**The mean nearest-neighbour distance, formation energy and density of crystals that contain aluminium**

The mean nearest-neighbour distance, formation energy and density of 13 crystals that contain aluminium are shown below. They were computed with GPAW 26.7.0 at the PBEsol+D3(BJ) level. The mean atomic mass was not computed in the calculations. It is derived from the formula.

| crystal | structure | mean nearest-neighbour distance (Å) | formation energy (eV/atom) | mean atomic mass (u) | density (g/cm³) |
|---|---|---|---|---|---|
| AlGaO3 | R3c | 1.887 | -2.5502 | 28.94 | 5.25 |
| Cs2NaAlH6 | Fm-3m | 2.077 | -0.3480 | 32.18 | 3.71 |
| AlIn2AsN2 | P3m1 | 2.110 | -0.1354 | 59.93 | 6.08 |
| Al2GaP2N | P3m1 | 2.124 | -0.4863 | 33.27 | 3.33 |
| AlGa2P3 | Cm | 2.351 | -0.3933 | 43.23 | 3.57 |
| GaAlP2 | I-42d | 2.352 | -0.4270 | 39.66 | 3.28 |
| AlGa2SbP4 | P-4m2 | 2.395 | -0.0685 | 51.51 | 3.89 |
| Al2GaSbP2 | P3m1 | 2.397 | -0.2278 | 51.23 | 3.77 |
| AlGaIn2As2P2 | Cmm2 | 2.429 | -0.2404 | 67.27 | 4.77 |
| LiAlSi | half-Heusler | 2.530 | -0.2164 | 20.67 | 2.06 |
| AlSb | zinc blende | 2.637 | -0.0389 | 74.37 | 4.37 |
| NaAlSi | half-Heusler | 2.670 | 0.0729 | 26.02 | 2.21 |
| AlInSi | half-Heusler | 2.723 | 0.2831 | 56.63 | 4.54 |

The mean atomic mass and the density tend to rise together. A higher mean atomic mass usually goes with a higher density. Al2GaSbP2 goes against this tendency when set beside AlGaO3. Its mean atomic mass is higher (51.23 u against 28.94 u). Its density is lower (3.77 g/cm³ against 5.25 g/cm³).

Density equals mean atomic mass divided by volume per atom. The mean atomic mass of Al2GaSbP2 is larger than that of AlGaO3. Its volume per atom is also larger, 22.6 Å³ against 9.2 Å³. The volume wins, and Al2GaSbP2 is the less dense crystal. The mean density is 5.13 g/cm³ for the 3 crystals that contain indium. It is 3.54 g/cm³ for the rest.